The following table collects the calculated net spin moment per atom, density of states near the Fermi level and mean nearest-neighbour distance of 9 crystals that contain cobalt. The calculations were carried out in VASP at the PBEsol level. The mean atomic mass given in the table is not a result of the calculations but follows directly from the chemical formula.

```
crystal              net moment per atom (μB)  DOS within 0.2 eV of the Fermi level (states/eV per atom)  mean nearest-neighbour distance (Å)  mean atomic mass (u)
Co2NiRu (P3m1)                          0.778                                                      1.173                                2.444                 69.41
FeCo2 (P-6m2)                           1.524                                                      1.484                                2.436                 57.90
Co5Ni4 (I4/mmm)                         1.170                                                      1.021                                2.433                 58.83
Fe5Co3NiPt (P4mm)                       1.946                                                      0.870                                2.442                 70.98
CoNi2Si (Heusler)                       0.278                                                      1.245                                2.388                 51.10
CdFeCo2 (P4/mmm)                        1.294                                                      0.883                                2.476                 71.53
Al4Co2NiIr (P4/mmm)                     0.094                                                      0.423                                2.485                 59.59
Fe4Co2SiGe (P-4m2)                      1.231                                                      0.438                                2.409                 55.25
CoCu (Amm2)                             0.784                                                      0.824                                2.434                 61.24
```

- The mean nearest-neighbour distance ranges from 2.388 Å for CoNi2Si to 2.485 Å for Al4Co2NiIr.
- A higher mean atomic mass goes, as a rule, with a larger mean nearest-neighbour distance.
- The tendency does not hold for Fe5Co3NiPt and Al4Co2NiIr. With a mean atomic mass of 70.98 u, Fe5Co3NiPt exceeds Al4Co2NiIr (59.59 u), but the mean nearest-neighbour distance of Fe5Co3NiPt, 2.442 Å, is smaller than that of Al4Co2NiIr, 2.485 Å.